The following table gives lattice parameter c and minimum direct gap for 8 crystals of space group I-4 that contain selenium. The values were obtained from PBE+D3(BJ) calculations performed with CP2K. Mean atomic mass is included as a quantity fixed by the formula, independent of the calculations.

```
crystal     mean atomic mass (u)   c (Å)  minimum direct gap (eV)
GaCu2BSe4                  65.44  10.472                     0.86
InCuGeSe4                  80.98  10.783                     0.50
Li2CdSiSe4                 58.78  11.087                     2.48
CdCu2SiSe4                 72.93  11.303                     0.38
CdAg2SiSe4                 84.01  11.338                     0.74
In2CdSe4                   93.99  11.611                     0.88
Li2GePbSe4                 76.20  12.086                     1.06
Ag2SnPbSe4                107.19  12.881                     1.04
```

A larger lattice parameter c is, for the most part, accompanied by a higher mean atomic mass. The tendency does not hold for CdCu2SiSe4 compared with InCuGeSe4. Although the lattice parameter c of CdCu2SiSe4 is larger, 11.303 Å as opposed to 10.783 Å, its mean atomic mass of 72.93 u is lower than the 80.98 u of InCuGeSe4. A further exception concerns Li2GePbSe4 and CdAg2SiSe4. Li2GePbSe4 has the larger lattice parameter c (12.086 Å against 11.338 Å), yet its mean atomic mass (76.20 u) is lower than that of CdAg2SiSe4 (84.01 u). Of all entries, the lattice parameter c is largest for Ag2SnPbSe4, at 12.881 Å, and smallest for GaCu2BSe4, at 10.472 Å. Of the crystals listed, 3 contain copper. Their mean lattice parameter c is 10.853 Å, while that of the others is 11.801 Å.